### Crystals of space group R-3m that contain nitrogen: lattice parameter c and band gap

We used VASP with BLYP to calculate the lattice parameter c and band gap of 6 crystals of space group R-3m that contain nitrogen. The table shows the values.

| crystal | c (Å) | band gap (eV) |
|---|---|---|
| MgCN2 | 14.2397 | 3.80 |
| Zr3Si3N8 | 15.4293 | 1.16 |
| Nb2AlN | 22.2506 | 0.00 |
| Hf2AlN | 21.7204 | 0.00 |
| Al2PN | 16.6606 | 0.00 |
| Zr3Hf3N8 | 15.9734 | 0.85 |

Averaged over the 3 crystals that contain aluminium, the band gap is 0.00 eV. The other crystals average 1.94 eV. There is a tendency for the band gap to decrease as the lattice parameter c increases.